The table below lists the maximum atomic spin moment and maximum gap near the Fermi level of 11 point defects in crystals that contain silicon, all calculated with HSE06@PBE in GPAW. Structures were not relaxed in these runs but taken from a prior relaxation with r2SCAN.

| crystal | crystal structure | defect | max. spin moment of an atom (μB) | max. gap near the Fermi level (eV) |
|---|---|---|---|---|
| SnSiO4 | P2_1 | Bi-doped, cell of 24 atoms | 0.14 | 2.120 |
| Si2N2O | Cmc2_1 | N vacancy, cell of 29 atoms | 0.18 | 2.256 |
| Si2GeO6 | C2 | Bi-doped, cell of 36 atoms | 0.20 | 3.877 |
| HfSi2Ge2SnN8 | P1 | Ge vacancy (site 1 of 2), cell of 27 atoms | 0.23 | 1.051 |
| Si2GeN4 | Pm | 6.25% C | 0.23 | 1.859 |
| SiCO4 | I4_1md | 12.5% Ga | 0.25 | 4.087 |
| SiGe3O8 | Cmmm | As-doped, cell of 24 atoms | 0.26 | 1.306 |
| SiO2 | P3_221 | F-doped, cell of 27 atoms | 0.29 | 3.225 |
| ZrSiGeSnO8 | Pm | 12.5% N | 0.31 | 2.742 |
| SiGeN2O | P2_1 | 25% As | 0.31 | 1.935 |
| Si3GeO8 | C2 | F interstitial, cell of 25 atoms | 0.39 | 4.032 |

The table shows no clear relationship between the maximum gap near the Fermi level and the maximum atomic spin moment. SiCO4 with 12.5% Ga and the F interstitial in Si3GeO8 have almost the same maximum gap near the Fermi level (4.087 eV and 4.032 eV), but their maximum atomic spin moment differs clearly: 0.25 μB against 0.39 μB.